Given: the Debye temperature and elastic constant C13 of 9 crystals of three elements, as calculated with r2SCAN+D3(BJ)-ATM in the unnamed code.

\begin{tabular}{lrrr}
\hline
crystal & structure & elastic Debye temperature (K) & C13 (GPa) \\
\hline
Au2BrF & I4\_1md & 91 & 24 \\
La3Te2S & I4/mmm & 231 & 29 \\
Ga2SbAs & P3m1 & 297 & 30 \\
LiAuO & I4/mmm & 240 & 52 \\
GaAlAs2 & P-4m2 & 374 & 55 \\
Zn2SeS & P-4m2 & 315 & 60 \\
Ge3Sn3N8 & R-3m & 656 & 97 \\
TiAl2Ag & P4/mmm & 424 & 105 \\
TaNbN2 & P-6m2 & 660 & 173 \\
\hline
\end{tabular}

As a tendency, the elastic constant C13 is higher where the Debye temperature is higher. Ga2SbAs and LiAuO go against it. Although the Debye temperature of Ga2SbAs (297 K) is higher than that of LiAuO (240 K), its elastic constant C13 (30 GPa) is lower than the 52 GPa of LiAuO.

Ge3Sn3N8 and TaNbN2 have nearly the same Debye temperature (656 K and 660 K), but their elastic constant C13 differs clearly: 97 GPa against 173 GPa. At 660 K, the Debye temperature of TaNbN2 is the highest. At 91 K, that of Au2BrF is the lowest.